### Crystals of space group Amm2 and their calculated density and mean nearest-neighbour distance

For 18 crystals of space group Amm2, the density and mean nearest-neighbour distance were calculated with SevenNet-l3i5+D3(BJ), using SevenNet, and are collected in the table that follows.

| crystal | density (g/cm³) | mean nearest-neighbour distance (Å) |
|---|---|---|
| Ba2HfTiO6 | 7.1 | 2.137 |
| PbTiO3 | 8.0 | 1.996 |
| Sr2ZrSnO6 | 5.7 | 2.214 |
| BaTi2SnO6 | 5.7 | 1.999 |
| Ba2ZrTiO6 | 5.9 | 2.138 |
| Rb2KTa3B2O12 | 5.9 | 1.857 |
| Ba2TiPbO6 | 7.0 | 2.135 |
| BaSrZr2O6 | 5.6 | 2.230 |
| ScTaPb2O6 | 8.8 | 2.060 |
| TaNbV2O10 | 4.0 | 1.799 |
| Al3InN4 | 4.5 | 1.918 |
| Ba2TiSnO6 | 6.5 | 2.137 |
| Ca2ZrTiO6 | 3.9 | 1.999 |
| YTaPb2O6 | 8.2 | 2.063 |
| Ag2Bi2TeSCl4 | 6.2 | 2.707 |
| Ba3PbO4 | 6.8 | 2.541 |
| SrTiO3 | 5.1 | 2.083 |
| ZrTiPb2O6 | 7.7 | 2.026 |

No clear tendency links the density with the mean nearest-neighbour distance in this set of crystals. The mean nearest-neighbour distance is largest for Ag2Bi2TeSCl4, which reaches 2.707 Å, and smallest for TaNbV2O10, which has 1.799 Å.